Calculated density of states near the Fermi level and distance to the site's neighbours of point defects in crystals that contain gallium

The table lists the density of states near the Fermi level and distance to the site's neighbours of 7 point defects in crystals that contain gallium, all calculated with PBEsol in the unnamed code.

```
crystal     crystal structure                      defect  DOS within 0.4 eV of the Fermi level (states/eV per atom)  mean distance to neighbours (Å)
AlGaSbP                   R3m   O-doped, cell of 28 atoms                                                       0.14                           2.5697
Al6Ga2P3N5                R3m  Sn-doped, cell of 48 atoms                                                       0.18                           2.5325
Ga3Pt2                  P-3m1                    5.56% Cd                                                       0.24                           2.7150
BaGa2                  P4/nmm  Zn-doped, cell of 24 atoms                                                       0.35                           2.6635
Ta2GaC               P6_3/mmc  Pb-doped, cell of 32 atoms                                                       0.37                           2.9974
GaTe                rock salt   I-doped, cell of 32 atoms                                                       0.39                           3.0137
Ti10Ga6C                P-31m                       5% Ta                                                       0.89                           2.6758
```

At the top of the range in distance to the site's neighbours stands I-doped GaTe with 3.0137 Å. At the bottom stands Sn-doped Al6Ga2P3N5 with 2.5325 Å. The distance to the site's neighbours and the density of states near the Fermi level mostly rise together in this table. Pb-doped Ta2GaC and Ti10Ga6C with 5% Ta run against this trend: Pb-doped Ta2GaC has the larger distance to the site's neighbours (2.9974 Å against 2.6758 Å), yet its density of states near the Fermi level is lower, 0.37 states/eV per atom against 0.89 states/eV per atom. For Zn-doped BaGa2 the distance to the site's neighbours is 2.6635 Å and for Ti10Ga6C with 5% Ta it is 2.6758 Å, almost the same, but the density of states near the Fermi level reaches 0.35 states/eV per atom and 0.89 states/eV per atom respectively.